### Minimum direct gaps of crystals that contain gallium

The values in this table are minimum direct gaps for 7 crystals that contain gallium, calculated in Quantum ESPRESSO at the PBE+D3(BJ) level. The atomic positions and cell shapes were taken from a prior LDA relaxation. The average atomic mass is just a consequence of the composition, so it is not an output of the calculations.

```
crystal      structure  mean atomic mass (u)  minimum direct gap (eV)
GaInSe3             Cm                    84                      0.7
Ga4InAs5           R3m                    77                      0.2
Ga2In4As3P3         Cm                    76                      0.4
GaIn2AsP2         Imm2                    73                      0.7
GaInS3              Cm                    56                      1.4
Ga4InP5            R3m                    55                      1.2
Ga4InN5            R3m                    46                      0.8
```

In most cases, a crystal whose minimum direct gap is larger has a mean atomic mass that is lower. An example that does not fit is GaInS3 against Ga4InN5: 1.4 eV against 0.8 eV in minimum direct gap, but 56 u against 46 u in mean atomic mass, so the mean atomic mass of GaInS3 is higher. Of all the entries, GaInS3 comes out with the largest minimum direct gap (1.4 eV) and Ga4InAs5 with the smallest (0.2 eV).